Computed mean nearest-neighbour distance, bulk modulus, Young's modulus and Poisson's ratio for a set of crystals that contain hafnium

Each of the 9 crystals that contain hafnium in the table has its mean nearest-neighbour distance, bulk modulus, Young's modulus and Poisson's ratio from a calculation with PET-OMat-S, run in UPET.

| crystal | mean nearest-neighbour distance (Å) | bulk modulus (GPa) | Young's modulus (GPa) | Poisson's ratio |
|---|---|---|---|---|
| Ba2Mg3Hf2Co2 (P2/m) | 2.823 | 39.9 | 51 | 0.29 |
| LiHf2 (I4/mmm) | 3.022 | 42.1 | 70 | 0.22 |
| Hf2CoPd (Heusler) | 2.809 | 151.1 | 77 | 0.41 |
| HfZn2Ga (P4/mmm) | 2.828 | 102.4 | 141 | 0.27 |
| HfTiSi3Ge (C2) | 2.616 | 126.6 | 213 | 0.22 |
| HfPdRuSi2 (I-4m2) | 2.482 | 180.6 | 217 | 0.30 |
| ZrHfSi2 (Pmc2_1) | 2.598 | 143.5 | 221 | 0.24 |
| HfPbO3 (cubic perovskite) | 2.248 | 166.1 | 223 | 0.28 |
| Y3HfN4 (Cmmm) | 2.347 | 180.3 | 322 | 0.20 |

HfPdRuSi2 has the highest bulk modulus in the table, 180.6 GPa, and Ba2Mg3Hf2Co2 has the lowest, at 39.9 GPa. As a rule, though not without exceptions, a higher bulk modulus goes with a smaller mean nearest-neighbour distance in this table. HfPdRuSi2 and HfPbO3 go against the tendency. With 180.6 GPa against 166.1 GPa, the bulk modulus of HfPdRuSi2 is higher, while its mean nearest-neighbour distance, 2.482 Å, is larger than that of HfPbO3, 2.248 Å. Some of the crystals listed exist only on paper. The calculations do not tell which of them can be made.